## Defect formation energy, outward shift of the neighbours and maximum shift of a host atom for a set of point defects in crystals that contain silicon

Below are the calculated defect formation energy, outward shift of the neighbours and maximum shift of a host atom of 9 point defects in crystals that contain silicon. All values were obtained with SevenNet-l3i5 in SevenNet 0.13.0.

| crystal | crystal structure | defect | defect formation energy (eV) | mean outward shift of neighbours (Å) | max. shift of a host atom (Å) |
|---|---|---|---|---|---|
| Mg4SiGeO8 | P3m1 | O vacancy (site 4 of 4), cell of 27 atoms | 4.157 | -0.30 | 0.305 |
| WSi2 | I4/mmm | W vacancy, cell of 26 atoms | 2.858 | 0.01 | 0.050 |
| Si4Sn3 | R3m | Si vacancy (site 8 of 8), cell of 41 atoms | -0.418 | -0.49 | 2.091 |
| Si11Ge | P-4m2 | Ge vacancy, cell of 47 atoms | 2.389 | -0.29 | 0.290 |
| SiGe2SnO8 | Cmmm | Ge vacancy, cell of 23 atoms | 10.272 | 0.13 | 0.180 |
| NbSiP | P4/nmm | P vacancy, cell of 23 atoms | 2.606 | -0.01 | 0.044 |
| Si2GeN4 | P2_1/m | Si vacancy (site 2 of 2), cell of 41 atoms | 11.217 | 0.13 | 0.174 |
| SiGe5N8 | I-4 | Si-on-Ge antisite (site 2 of 2), cell of 28 atoms | -2.410 | -0.09 | 0.092 |
| SiGeO4 | C2 | Si vacancy, cell of 35 atoms | 14.340 | -0.20 | 0.973 |

Where the outward shift of the neighbours is larger, the maximum shift of a host atom is usually smaller. The tendency does not hold for the Ge vacancy in SiGe2SnO8 and the P vacancy in NbSiP. The outward shift of the neighbours of the Ge vacancy in SiGe2SnO8 is larger, 0.13 Å against -0.01 Å, but its maximum shift of a host atom, 0.180 Å, is larger than that of the P vacancy in NbSiP, 0.044 Å.